We ran r2SCAN calculations in VASP on 15 crystals that contain oxygen, and the table shows the resulting net spin moments per atom. The geometries were taken from an earlier relaxation with PBE+U. While the other values are calculated, the mean atomic mass is read off from the composition given by the formula.

| crystal | structure | mean atomic mass (u) | net moment per atom (μB) |
|---|---|---|---|
| V2MnAgO6 | Cmcm | 36.1 | 0.600 |
| NaCr3Ni2O8 | Cm | 30.3 | 0.500 |
| Ba3MnCr2O9 | C2 | 47.7 | 0.467 |
| NaMnP2O7 | P-1 | 22.9 | 0.364 |
| Sc2CrO5 | Cmc2_1 | 27.7 | 0.250 |
| VSnOF5 | C2/m | 35.1 | 0.125 |
| Ba2VNiO6 | Fm-3m | 48.0 | 0.100 |
| Ca4Fe6ReO16 | Fmm2 | 34.7 | 0.037 |
| V2MnIn3O9 | Ama2 | 43.0 | 0.000 |
| RbKFeO2 | P2_12_12_1 | 42.5 | 0.000 |
| ZrFeO3 | R-3 | 39.0 | 0.000 |
| Zn3Fe4O6F6 | I-42m | 33.1 | 0.000 |
| Rb2Ni2Ge2O7 | P-31m | 42.0 | 0.000 |
| Ba5Cr5O14 | C2/m | 48.8 | 0.000 |
| Na2V2B2O7 | P-31c | 21.7 | 0.000 |

A similar mean atomic mass does not guarantee a similar net spin moment per atom, as Ba3MnCr2O9 and Ba2VNiO6 show. Their mean atomic mass values are 47.7 u and 48.0 u, but their net spin moment per atom values are 0.467 μB and 0.100 μB. In this table the mean atomic mass and the net spin moment per atom show no clear relation to each other.